### Results for crystals that contain rubidium: effective hole mass, effective electron mass and volume per atom

The values of effective hole mass, effective electron mass and volume per atom shown here for 7 crystals that contain rubidium were obtained from calculations with PBE, run in VASP.

```
crystal     structure  hole mass (mₑ)  electron mass (mₑ)  volume per atom (Å³)
CsRbSn2Br6     P4/mmm           0.071                0.14                 40.99
RbKSn2O3         R-3m           0.248                0.33                 23.70
RbKPd3Te4        Fdd2           0.724                0.52                 32.33
CsRbLi4I6        C2/m           0.766                0.32                 37.32
RbLaHf2O6        Amm2           1.387                0.74                 14.27
Rb2TeCl6        Fm-3m           2.379                0.67                 32.56
Rb3BrCl2        P-6m2           2.708                0.42                 39.36
```

In most pairs of crystals, the one with the larger volume per atom has the smaller effective electron mass. The comparison of Rb2TeCl6 with RbKSn2O3 runs against the tendency: the volume per atom of Rb2TeCl6 is larger (32.56 Å³ against 23.70 Å³), whereas its effective electron mass is larger (0.67 mₑ against 0.33 mₑ). In effective electron mass, the table spans from CsRbSn2Br6, at 0.14 mₑ, up to RbLaHf2O6, at 0.74 mₑ.